We look at 8 crystals that contain strontium. Their formation energy, heat capacity at 300 K and entropy at 298 K were calculated with r2SCAN. The code was VASP 6.6.1. Unlike the other columns, the mean atomic mass is not computed. The formula gives it.

| crystal | structure | formation energy (eV/atom) | mean atomic mass (u) | isobaric heat capacity at 300 K (J/(K·mol of atoms)) | entropy at 298 K (J/(K·mol of atoms)) |
|---|---|---|---|---|---|
| SrAuO2 | P4/mmm | −1.62 | 79 | 23.6 | 32.20 |
| SrS | rock salt | −2.47 | 60 | 24.0 | 33.70 |
| SrAgO2 | P4/mmm | −1.70 | 57 | 22.8 | 28.66 |
| SrSi2 | P4_332 | −0.42 | 48 | 22.8 | 30.00 |
| Sr2CuO3 | Immm | −2.34 | 48 | 21.9 | 24.43 |
| SrCuO2 | P4/mmm | −1.95 | 46 | 22.1 | 23.94 |
| BaSrNbAlO6 | F-43m | −3.31 | 44 | 19.7 | 19.59 |
| SrH2 | Pnma | −0.66 | 30 | 14.0 | 15.76 |

The heat capacity at 300 K ranges from 14.0 J/(K·mol of atoms) for SrH2 to 24.0 J/(K·mol of atoms) for SrS. Crystals with a higher entropy at 298 K mostly have a higher heat capacity at 300 K as well. Sr2CuO3 and SrCuO2 are one exception. The entropy at 298 K of Sr2CuO3 is higher (24.43 J/(K·mol of atoms) against 23.94 J/(K·mol of atoms)). But its heat capacity at 300 K is lower (21.9 J/(K·mol of atoms) against 22.1 J/(K·mol of atoms)). Now a series with one element going down a group: SrCuO2 22.1 J/(K·mol of atoms), SrAgO2 22.8 J/(K·mol of atoms), SrAuO2 23.6 J/(K·mol of atoms). The heat capacity at 300 K rises at each step.